**Values of lattice parameter a and Debye temperature for a set of crystals with the zinc-blende structure**

Below are the lattice parameter a and Debye temperature of 10 crystals with the zinc-blende structure, all calculated with PBEsol in Quantum ESPRESSO 7.5.

| crystal | a (Å) | elastic Debye temperature (K) |
|---|---|---|
| CsF | 6.4916 | 82.6 |
| LiI | 6.3300 | 123.1 |
| HgSe | 6.1260 | 143.7 |
| HgS | 5.8735 | 163.6 |
| CuCl | 5.2874 | 195.3 |
| GeSn | 6.1094 | 256.1 |
| BeTe | 5.6071 | 333.1 |
| NiN | 4.2653 | 344.2 |
| TiN | 4.5504 | 647.8 |
| GeC | 4.5641 | 728.3 |

- Where the lattice parameter a is larger, the Debye temperature tends to be lower.
- Against this, GeC has a larger lattice parameter a than NiN (4.5641 Å against 4.2653 Å), while its Debye temperature is higher: 728.3 K against 344.2 K.
- In terms of Debye temperature, the range runs from 82.6 K for CsF up to 728.3 K for GeC.